The following table gives calculated work function and density of states near the Fermi level for 10 films with (001) faces. The calculations used PBEsol and were carried out with VASP.

```
crystal,crystal structure,film,work function (eV),DOS within 0.2 eV of the Fermi level (states/eV per atom)
HfC(001),rock salt,13.8 Å,4.185,0.13
LaAl4Co(001),Pmma,20.8 Å,3.190,0.35
NbW2Si6(001),Fmmm,20.5 Å,4.476,0.40
Cu4Pt(001),Immm,6.5 Å,4.547,0.45
Ag4Au3Sn8(001),–,"10 Å, Ag at the surface",4.283,0.47
NiAs2(001),Pnnm,8.8 Å,4.868,0.49
NbV2Si6(001),C222,12.8 Å,4.321,0.66
Ag2Pt3(001),C2/m,9.0 Å,4.534,0.87
Pd2Pt4Mo3(001),–,"12 Å, Pd at the surface",5.176,0.92
Ta2Fe7(001),–,"13 Å, Ta at the surface",4.937,1.05
```

The work function ranges from 3.190 eV for LaAl4Co(001) to 5.176 eV for Pd2Pt4Mo3(001). Crystals with a higher density of states near the Fermi level tend to have a larger work function as well, although the relation is not strict. NbV2Si6(001) and Cu4Pt(001) run against the tendency: with a density of states near the Fermi level of 0.66 states/eV per atom against 0.45 states/eV per atom, NbV2Si6(001) has the higher density of states near the Fermi level, whereas its work function, 4.321 eV against 4.547 eV, is smaller. A second departure from the tendency appears in the comparison of Ag4Au3Sn8(001) with NbW2Si6(001). Here Ag4Au3Sn8(001) has the higher density of states near the Fermi level (0.47 states/eV per atom versus 0.40 states/eV per atom), whereas its work function, 4.283 eV, is smaller than the 4.476 eV computed for NbW2Si6(001).